Table of degree of spin polarisation near the Fermi level and elastic constant C11 for crystals of four elements

For 7 crystals of four elements, the degree of spin polarisation near the Fermi level and elastic constant C11 were calculated with PBEsol using the unnamed code. The results are given in the table.

```
crystal     structure  degree of spin polarisation (%)  C11 (GPa)
ZrTiMo2N4        P3m1                            10.10        540
VCrCN          P4/mmm                            24.69        472
Mn6AlAuC2      P4/mmm                             8.65        434
TiCrSiC3         P3m1                            13.09        314
MnCoIrGe        F-43m                            96.93        291
MnAlFeCo        F-43m                            96.42        257
Ba2TiMnSe6      P-3m1                             7.12         73
```

Of the crystals in the table, MnCoIrGe has the highest degree of spin polarisation near the Fermi level (96.93 %) and Ba2TiMnSe6 the lowest degree of spin polarisation near the Fermi level (7.12 %). In this set of crystals, the degree of spin polarisation near the Fermi level does not follow the elastic constant C11 in any clear way. A mean degree of spin polarisation near the Fermi level of 10.10 % is found for the 3 crystals that contain titanium, and one of 56.67 % for the rest.